Below are the lattice parameter a and density of 15 crystals with the cubic perovskite structure. None of these numbers comes from experiment. They were all calculated in GPAW at the r2SCAN level.

```
crystal  a (Å)  density (g/cm³)
LaCuO3    3.85             7.29
BaGeO3    3.93             7.07
BaMoO3    4.04             7.07
LaFeO3    3.90             6.78
TlSnF3    4.65             6.26
NaSbO3    3.89             5.46
CaSnO3    4.01             5.33
KPdF3     4.26             4.35
CsCaF3    4.52             4.13
CsSnBr3   5.84             4.10
KHgCl3    5.27             3.92
CsGaCl3   5.14             3.79
CsInCl3   5.40             3.73
CsCaBr3   5.71             3.67
CsCaCl3   5.41             2.93
```

A rough rule holds in this set. A larger lattice parameter a tends to come with a lower density. Treat it as a tendency only. The trend does not hold for every pair. Compare BaMoO3 with NaSbO3. The lattice parameter a of BaMoO3 is 4.04 Å, that of NaSbO3 is 3.89 Å. But the density of BaMoO3 is higher, at 7.07 g/cm³ against 5.46 g/cm³.